## Crystals that contain germanium: density and transverse speed of sound

Calculations with PET-OMAD-S in UPET 0.3.1 gave the density and transverse speed of sound shown here. The set covers 8 crystals that contain germanium.

| crystal | density (g/cm³) | transverse speed of sound (km/s) |
|---|---|---|
| NbGe2 (Cmcm) | 8.12 | 2.493 |
| LaGe (Pnma) | 6.74 | 1.988 |
| Si5GeSnC5 (R3) | 4.30 | 5.159 |
| Ca2Ge (antifluorite) | 2.82 | 2.538 |
| Si3Ge3Pb2 (Cm) | 5.86 | 2.182 |
| Si4GeSn2C (Cm) | 4.37 | 3.135 |
| Si22GeSn (P1) | 2.72 | 4.145 |
| Ge7Sn3Pb2 (Cm) | 6.20 | 1.831 |

- The density is highest for NbGe2 and lowest for Si22GeSn. The two values are 8.12 g/cm³ and 2.72 g/cm³.
- In most cases, where the transverse speed of sound is higher, the density is lower.
- Not all pairs follow the trend. NbGe2 has a higher transverse speed of sound than Ge7Sn3Pb2 (2.493 km/s vs. 1.831 km/s). Its density is higher, though: 8.12 g/cm³ vs. 6.20 g/cm³.
- Mean density: 4.31 g/cm³ for the 4 crystals that contain silicon, 5.97 g/cm³ for the others.
- The transverse speed of sound hardly separates NbGe2 (2.493 km/s) from Ca2Ge (2.538 km/s). The density does, at 8.12 g/cm³ and 2.82 g/cm³.